We list below the electron affinity, band gap, surface energy and ionisation energy of 9 films with (101) faces. None of these numbers is measured: all come from PBEsol calculations run in GPAW.

| crystal | crystal structure | film | electron affinity (eV) | band gap (eV) | surface energy (J/m²) | ionisation energy (eV) |
|---|---|---|---|---|---|---|
| SrCaF4(101) | P4/mmm | 12.9 Å | 1.27 | 6.51 | 0.4 | 7.78 |
| KInTe2(101) | I4/mcm | 5.5 Å | 2.66 | 1.85 | 0.2 | 4.50 |
| HfO2(101) | P4_2/nmc | 11.7 Å | 2.70 | 4.12 | 1.2 | 6.82 |
| KAlTe2(101) | I4/mcm | 8.0 Å | 2.79 | 1.98 | 0.4 | 4.76 |
| BaZn2As2(101) | I4/mmm | 3.9 Å | 3.43 | 0.55 | 0.6 | 3.98 |
| NaInTe2(101) | I4/mcm | 10.8 Å | 4.05 | 0.90 | 0.4 | 4.95 |
| ZnGa2S4(101) | I-42m | 13.9 Å | 4.32 | 1.96 | 0.6 | 6.29 |
| TiO2(101) | I4_1/amd | 10.5 Å | 5.01 | 2.53 | 0.6 | 7.54 |
| PtS(101) | P4_2/mmc | 9.0 Å | 5.12 | 0.31 | 0.9 | 5.43 |

- If we compare two crystals, the one with the higher ionisation energy will in most cases also have the larger band gap.
- PtS(101) and KInTe2(101) go against the tendency. Although the ionisation energy of PtS(101) is higher (5.43 eV versus 4.50 eV), its band gap is smaller than that of KInTe2(101) (0.31 eV versus 1.85 eV).
- If we take the 3 crystals that contain tellurium, their ionisation energy averages 4.74 eV. For the rest of the table the average is 6.31 eV.
- The ionisation energy is highest for SrCaF4(101), at 7.78 eV, and lowest for BaZn2As2(101), at 3.98 eV.